### Band gap, volume per atom and lattice parameter c of crystals of space group P-31m

Below are 7 crystals of space group P-31m. For each, the table gives band gap, volume per atom and lattice parameter c as calculated with revTPSS in VASP 6.6.1.

| crystal | band gap (eV) | volume per atom (Å³) | c (Å) |
|---|---|---|---|
| BaSb2O6 | 3.21 | 16.0 | 5.8300 |
| HgAs2O6 | 0.86 | 11.8 | 5.0815 |
| SrSb2O6 | 3.12 | 14.8 | 5.4523 |
| W2C | 0.00 | 12.3 | 4.7339 |
| CaSb2O6 | 3.02 | 13.6 | 5.0867 |
| PbSb2O6 | 2.02 | 14.8 | 5.3903 |
| PbAs2O6 | 2.28 | 12.9 | 5.4916 |

The largest volume per atom is that of BaSb2O6, at 16.0 Å³. The smallest volume per atom is that of HgAs2O6, at 11.8 Å³. Band gap and volume per atom tend to rise together. Where the band gap is larger, the volume per atom is mostly larger. CaSb2O6 goes against this: its band gap is larger than that of PbSb2O6 (3.02 eV against 2.02 eV), yet its volume per atom is smaller (13.6 Å³ against 14.8 Å³).